**Films with (010) faces that contain chlorine: surface energy and band gap**

We used GPAW with PBEsol to calculate the surface energy and band gap of 10 films with (010) faces that contain chlorine. The table shows the values.

| crystal | crystal structure | film | surface energy (J/m²) | band gap (eV) |
|---|---|---|---|---|
| Zn2NCl(010) | Pna2_1 | 3.6 Å | 0.806 | 1.9 |
| LiAuAsCl(010) | Pmmn | 9.5 Å | 0.473 | 0.0 |
| Bi4PClO4(010) | C2/m | 3.8 Å | 0.468 | 1.0 |
| ZnCl2(010) | Pna2_1 | 11.7 Å | 0.342 | 3.5 |
| RbK5Cl6(010) | C2/m | 6.7 Å | 0.290 | 4.1 |
| Na2Ag3Cl5(010) | C2/m | 7.9 Å | 0.284 | 1.9 |
| Na2MnCl4(010) | Pbam | 5.9 Å | 0.262 | 1.8 |
| Na2CdCl4(010) | Pbam | 11.8 Å | 0.228 | 3.8 |
| CsHClF(010) | Ima2 | 10.3 Å | 0.122 | 5.0 |
| K3Na2Cl5(010) | Immm | 9.1 Å | 0.122 | 5.0 |

The surface energy tends to be lower in crystals whose band gap is larger. An exception is ZnCl2(010). Its band gap is larger than that of Na2MnCl4(010) (3.5 eV against 1.8 eV), but its surface energy is higher: 0.342 J/m² against 0.262 J/m².